Maximum atomic spin moment and maximum gap near the Fermi level of point defects in crystals that contain nitrogen

I calculated the maximum atomic spin moment and maximum gap near the Fermi level of 6 point defects in crystals that contain nitrogen with r2SCAN-L. The program used was VASP 6.6.1. The results are collected in the table. The structures used here come from an earlier relaxation with r2SCAN.

```
crystal  crystal structure                      defect  max. spin moment of an atom (μB)  max. gap near the Fermi level (eV)
BN                wurtzite  Se-doped, cell of 48 atoms                               0.3                                 1.6
ZnSiN2              Pna2_1  Sb-doped, cell of 32 atoms                               0.2                                 1.9
Si3N4               P6_3/m  Nb-doped, cell of 42 atoms                               0.7                                 2.0
MgCN2                 R-3m  In-doped, cell of 64 atoms                               0.4                                 2.3
Ge2N2O              Cmc2_1  In-doped, cell of 40 atoms                               0.2                                 2.6
AlN               wurtzite  Na-doped, cell of 48 atoms                               0.4                                 3.7
```

I could not find a clear trend between the maximum gap near the Fermi level and the maximum atomic spin moment in this table.